Computed band gap and mean nearest-neighbour distance across single layers that contain iodine

The table lists the band gap and mean nearest-neighbour distance of 10 single layers that contain iodine, calculated with PBE in CP2K.

```
crystal      band gap (eV)  mean nearest-neighbour distance (Å)
LaI2                   0.0                                3.399
CdSnI4                 1.9                                3.085
LaScGeI2               0.2                                3.014
ZnSnI4                 1.6                                2.963
NaScI4                 1.6                                2.943
NaGaI4                 1.1                                2.876
Cd2I2BrCl              2.5                                2.837
IrAsI                  0.0                                2.589
RhIrAs2I2              0.0                                2.582
TaNbSe2S2I4            1.4                                2.575
```

The data give no sign of a clear connection between mean nearest-neighbour distance and band gap.